Using the unnamed code with PBEsol+U, we obtained the mean nearest-neighbour distance and band gap of 18 crystals of two elements, listed below. The mean atomic mass comes from the formula alone and needs no calculation.

```
crystal    structure  mean atomic mass (u)  mean nearest-neighbour distance (Å)  band gap (eV)
SiO2          rutile                 20.03                               1.7655          5.354
SiO2        P4_2/mnm                 20.03                               1.7655          5.355
GeO2        P4_2/mnm                 34.88                               1.8844          1.565
Cu3N       ReO3 type                 51.16                               1.9046          1.189
VN         rock salt                 32.47                               2.0424          0.000
SnO2        P4_2/mnm                 50.24                               2.0657          0.919
VO         rock salt                 33.47                               2.0761          0.000
HfO2        P4_2/mnm                 70.16                               2.0836          3.893
Cu2S            Cmcm                 53.05                               2.2104          0.340
PrO2        fluorite                 57.64                               2.3550          0.000
Li2S        P6_3/mmc                 15.31                               2.4593          3.448
MnS             R-3m                 43.50                               2.6056          2.166
ZnTe     zinc blende                 96.49                               2.6321          1.300
MnSe       rock salt                 66.95                               2.7303          1.378
GdRu3     Cu3Au type                115.11                               2.8332          0.000
GdIr3     Cu3Au type                183.48                               2.8468          0.000
GdPt3     Cu3Au type                185.62                               2.8906          0.000
MnTe            R-3m                 91.27                               2.9287          0.221
```

Down a single group of the periodic table, the mean nearest-neighbour distance climbs step by step: SiO2 (P4_2/mnm) 1.7655 Å, GeO2 1.8844 Å, SnO2 2.0657 Å. As a general tendency, the mean atomic mass is higher in crystals whose mean nearest-neighbour distance is larger. Compare Li2S and Cu3N: the mean nearest-neighbour distance is larger for Li2S (2.4593 Å against 1.9046 Å), while the mean atomic mass of Li2S is lower (15.31 u against 51.16 u).